Calculated band gaps for crystals that contain nitrogen

We calculated the band gaps of 11 crystals that contain nitrogen with mBJ, using VASP 6.6.1, and collect the values below. The crystal structures had been relaxed with r2SCAN before these calculations. The mean atomic mass listed here is derived from the formula rather than calculated. A calculation of this kind does not establish that a crystal can be made. Several of the crystals listed exist only on paper.

```
crystal      structure  band gap (eV)  mean atomic mass (u)
Sc2Al3InN6       P-3m1           2.15                    31
LaSc4InN6         C2/m           1.81                    43
Sc3In2N5        I4/mmm           1.38                    43
Sn3N4           P6_3/m           1.31                    59
AlIn5N6           P31m           1.29                    57
Sc3AlN4           R-3m           1.21                    27
YAlIn2N4          Pmm2           1.20                    50
Al3GaPN3            P1           1.15                    28
YSc2N3            C2/c           1.02                    37
Na3Sc3Ga2N6        P-6           0.71                    31
Cu3N         ReO3 type           0.29                    51
```

We find no clear link between the band gap and the mean atomic mass for this set of crystals. The band gap barely separates Sc3AlN4 (1.21 eV) from YAlIn2N4 (1.20 eV), while the mean atomic mass does: 27 u against 50 u.